Calculated outward shift of the neighbours, maximum shift of a host atom and defect formation energy for arsenic vacancies

This record gives calculated outward shift of the neighbours, maximum shift of a host atom and defect formation energy for 10 arsenic vacancies. The calculations were run in UPET 0.3.1 with PET-OMat-S+D3(BJ).

| crystal | crystal structure | defect | mean outward shift of neighbours (Å) | max. shift of a host atom (Å) | defect formation energy (eV) |
|---|---|---|---|---|---|
| B6As | R-3m | As vacancy, cell of 27 atoms | 0.034 | 0.343 | 5.6 |
| Sr3AsBr3 | Pm-3m | As vacancy, cell of 27 atoms | 0.020 | 0.020 | 4.1 |
| Al2AsP | P-4m2 | As vacancy, cell of 31 atoms | −0.343 | 0.489 | 3.6 |
| AlGa4As5 | R3m | As vacancy (site 4 of 5), cell of 39 atoms | −0.240 | 0.620 | 3.5 |
| GaAlAs2 | Cm | As vacancy (site 4 of 4), cell of 35 atoms | −0.243 | 0.542 | 3.4 |
| GaAs | wurtzite | As vacancy, cell of 35 atoms | −0.230 | 0.387 | 3.0 |
| AlGa2As3 | P3m1 | As vacancy (next to 4 Ga), cell of 23 atoms | −0.207 | 0.623 | 3.0 |
| AlGa5As6 | P3m1 | As vacancy (site 3 of 6), cell of 47 atoms | −0.228 | 0.614 | 2.9 |
| Ga2InAsP2 | Cm | As vacancy, cell of 35 atoms | −0.159 | 0.652 | 2.9 |
| Al5In2As7 | I-4m2 | As vacancy (site 2 of 4), cell of 27 atoms | −0.215 | 1.025 | 2.6 |

In most cases, the crystals with the higher defect formation energy showed the smaller maximum shift of a host atom. The trend did not hold for the As vacancy in AlGa4As5 compared with the As vacancy in GaAs. Although the As vacancy in AlGa4As5 had the higher defect formation energy (3.5 eV versus 3.0 eV), its maximum shift of a host atom (0.620 Å) was larger than that of the As vacancy in GaAs (0.387 Å).

The tendency also failed for the As vacancy in AlGa2As3 compared with the As vacancy in AlGa5As6. The defect formation energy was higher for the As vacancy in AlGa2As3, at 3.0 eV against 2.9 eV for the As vacancy in AlGa5As6, and yet the maximum shift of a host atom of the As vacancy in AlGa2As3, at 0.623 Å, was larger than the 0.614 Å of the As vacancy in AlGa5As6. The As vacancy in B6As came out with the highest defect formation energy, 5.6 eV. At the other end, the As vacancy in Al5In2As7 gave 2.6 eV.